For 8 films with (010) faces that contain oxygen we tabulate the electron affinity, mean nearest-neighbour distance and ionisation energy. These are computed results, obtained with LDA using VASP 6.6.1.

```
crystal          crystal structure    film  electron affinity (eV)  mean nearest-neighbour distance (Å)  ionisation energy (eV)
Li3Zn2SbO6(010)               C2/m   4.5 Å                     3.5                                 1.93                     5.8
NbAlO4(010)                   Cmmm   9.7 Å                     5.9                                 1.89                     7.4
Ta2O5(010)                    Cmmm   6.5 Å                     4.1                                 1.92                     5.9
Li2CuO2(010)                  Immm   3.6 Å                     3.1                                 1.84                     3.1
TiZnMoO6(010)                   Cm   7.3 Å                     4.5                                 1.80                     7.1
ZrHfO4(010)                   Pmmn   5.3 Å                     2.4                                 2.07                     4.9
Mg4CdO5(010)                  Immm   8.6 Å                     3.0                                 2.10                     5.3
Nb2O5(010)                    Pmmn  12.8 Å                     5.0                                 1.87                     6.0
```

The ionisation energy ranges from 3.1 eV for Li2CuO2(010) up to 7.4 eV for NbAlO4(010). There is a tendency, rather than a strict rule, for a larger electron affinity to accompany a higher ionisation energy. The trend does not hold for Li2CuO2(010) and ZrHfO4(010). Although the electron affinity of Li2CuO2(010) is larger (3.1 eV against 2.4 eV), its ionisation energy of 3.1 eV is lower than the 4.9 eV of ZrHfO4(010).